**Films that contain tungsten: surface energy and mean nearest-neighbour distance**

Each row holds one of 13 films that contain tungsten, together with its surface energy and mean nearest-neighbour distance. The values come from PET-MAD-S 1.6 calculations run in UPET.

| crystal | crystal structure | film | surface energy (J/m²) | mean nearest-neighbour distance (Å) |
|---|---|---|---|---|
| V2WC3(10-10) | P-62c | 12.8 Å | 3.638 | 2.0802 |
| Nb2RuWN3(100) | Imm2 | 10.5 Å | 1.761 | 2.0928 |
| TaWN2(100) | Imm2 | 4.4 Å | 2.600 | 2.1008 |
| WMoN2(100) | Imm2 | 7.1 Å | 2.072 | 2.1109 |
| TaNbWC3(110) | I4mm | 8.8 Å | 1.167 | 2.1163 |
| GaW4S8(001) | F-43m | 14.7 Å | 0.539 | 2.3200 |
| WMoSi4(010) | Cmmm | 3.9 Å | 2.067 | 2.4992 |
| NbWSi4(100) | C2/m | 12.0 Å | 2.030 | 2.5593 |
| WSi2(001) | I4/mmm | 11.7 Å | 2.203 | 2.5618 |
| WSiGe(001) | C2/m | 12.2 Å | 1.346 | 2.5953 |
| Ta3WMo2(110) | P4/mmm | 4.5 Å | 2.939 | 2.6347 |
| NbW2(10-10) | CdI2 type | 11.7 Å | 3.392 | 2.6460 |
| TaWMo(010) | Cmmm | 13.5 Å | 3.228 | 2.7113 |

In this table, mean nearest-neighbour distance and surface energy show no clear relation. With mean nearest-neighbour distance values of 2.0802 Å and 2.0928 Å, V2WC3(10-10) and Nb2RuWN3(100) are almost alike in this respect. Their surface energy, however, differs clearly, at 3.638 J/m² and 1.761 J/m².